We report the band gap, volume per atom and lattice parameter b of 6 crystals of space group P-1, calculated at the r2SCAN+D3(BJ) level with the unnamed plane-wave code.

| crystal | band gap (eV) | volume per atom (Å³) | b (Å) |
|---|---|---|---|
| H4C8N | 1.528 | 10.1 | 8.303 |
| H2C6S2I2O | 0.000 | 16.9 | 7.519 |
| H5C4SNO4 | 3.940 | 9.8 | 7.392 |
| Te2H3C4NO | 0.000 | 14.5 | 6.834 |
| H3Se2C4NO | 0.843 | 13.1 | 6.007 |
| H3C4S2NO | 1.291 | 12.2 | 5.463 |

With 8.303 Å, the lattice parameter b of H4C8N is the largest in the set. At the other end, H3C4S2NO has 5.463 Å. The tabulated values show no consistent link between band gap and lattice parameter b.